The table below gives the electron affinity, layer spacing and ionisation energy of 9 sheets that contain selenium. All values were obtained from r2SCAN+D3(BJ)-ATM calculations carried out in the unnamed plane-wave code.

| crystal | form | electron affinity (eV) | layer spacing (Å) | ionisation energy (eV) |
|---|---|---|---|---|
| Y2Te2Se | parallel, Te over Y | 4.9 | 10.4290 | 6.143 |
| ZrHf2Se6 | 2 layers | 5.1 | 6.2493 | 5.910 |
| InSe | 3 layers | 4.5 | 8.5076 | 5.785 |
| W2SeS3 | 2 layers | 4.1 | 6.4951 | 5.694 |
| GaSe | 3 layers | 3.7 | 8.0999 | 5.574 |
| MoSeS | 3 layers | 4.1 | 6.4758 | 5.363 |
| WSeS | 2 layers | 3.8 | 6.5447 | 5.293 |
| WMoSe4 | 5 layers | 4.0 | 6.5983 | 5.135 |
| MoTeSe | 3 layers | 3.9 | 7.0270 | 5.052 |

Of the crystals considered, Y2Te2Se has the largest layer spacing, at 10.4290 Å, whereas ZrHf2Se6, at 6.2493 Å, has the smallest. We find no evident correlation between the layer spacing and the ionisation energy across these crystals. Averaged over the 3 crystals that contain sulfur, the layer spacing is 6.5052 Å. For the other crystals the mean is 7.8185 Å.